For each of 7 point defects in crystals that contain sodium the table gives distance to the site's neighbours and change in volume per atom from SevenNet-l3i5+D3(BJ) calculations run in SevenNet.

| crystal | crystal structure | defect | mean distance to neighbours (Å) | change in volume (%) |
|---|---|---|---|---|
| NaAgBr2 | R-3m | I-doped, cell of 28 atoms | 3.027 | 1.52 |
| K4NaCl5 | R-3m | I-doped, cell of 30 atoms | 3.321 | 2.62 |
| NaNO2 | Imm2 | W-doped, cell of 32 atoms | 2.237 | −2.12 |
| NaSrIn3P4 | P-43m | Hg-doped, cell of 36 atoms | 2.574 | 0.43 |
| Na2O | antifluorite | Mg-doped, cell of 48 atoms | 2.097 | −0.10 |
| NaBiF4 | R-3m | O-doped, cell of 24 atoms | 1.996 | −0.08 |
| NaNbO3 | R3c | F-doped, cell of 30 atoms | 2.267 | −0.47 |

In this table, a larger change in volume per atom usually comes with a larger distance to the site's neighbours. Not every pair fits. Although the change in volume per atom of O-doped NaBiF4 is larger than that of W-doped NaNO2 (−0.08 %, −2.12 %), its distance to the site's neighbours, 1.996 Å, is smaller than the 2.237 Å of W-doped NaNO2. The largest change in volume per atom belongs to I-doped K4NaCl5, at 2.62 %, and the smallest change in volume per atom to W-doped NaNO2, at −2.12 %. Crystals that contain oxygen (3 in the table) average −0.90 % in change in volume per atom, while the others average 1.12 %.